Table of ionisation energy, mean nearest-neighbour distance and surface energy for films that contain silicon

This table collects calculated ionisation energy, mean nearest-neighbour distance and surface energy for 10 films that contain silicon. The method throughout is PBEsol, and the program is GPAW.

| crystal | crystal structure | film | ionisation energy (eV) | mean nearest-neighbour distance (Å) | surface energy (J/m²) |
|---|---|---|---|---|---|
| SiGeN2O(010) | Cc | 11.3 Å | 6.6 | 1.6984 | 1.904 |
| Si2Ge3C(010) | Cm | 7.2 Å | 4.8 | 2.0487 | 1.061 |
| Si2P2S(010) | Cmc2_1 | 9.4 Å | 5.5 | 2.1702 | 0.737 |
| Mg2Si(110) | antifluorite | 8.9 Å | 3.9 | 2.6942 | 0.866 |
| ZnSiCS(11-20) | R3m | 8.2 Å | 4.9 | 1.9714 | 0.992 |
| ZrSiC2(10-10) | P6_3mc | 8.5 Å | 3.2 | 1.9221 | 1.313 |
| TiSiC2(11-20) | P3m1 | 4.9 Å | 4.3 | 1.8710 | 2.230 |
| SiO2(001) | rutile | 4.0 Å | 7.0 | 1.6679 | 3.156 |
| ZnSiAs2(110) | I-42d | 4.0 Å | 5.5 | 2.3156 | 0.637 |
| NaSi2(001) | P4_132 | 6.4 Å | 4.1 | 2.5515 | 0.627 |

The highest surface energy in the table belongs to SiO2(001) (3.156 J/m²). The lowest surface energy belongs to NaSi2(001) (0.627 J/m²). The mean nearest-neighbour distance and the surface energy tend to run in opposite directions here. Where the mean nearest-neighbour distance is larger, the surface energy is mostly lower.

One exception is Mg2Si(110). Its mean nearest-neighbour distance is larger than that of ZnSiAs2(110) (2.6942 Å against 2.3156 Å), yet its surface energy is higher (0.866 J/m² against 0.637 J/m²). SiGeN2O(010) and SiO2(001) have nearly the same mean nearest-neighbour distance (1.6984 Å and 1.6679 Å), but clearly different surface energies: 1.904 J/m² and 3.156 J/m².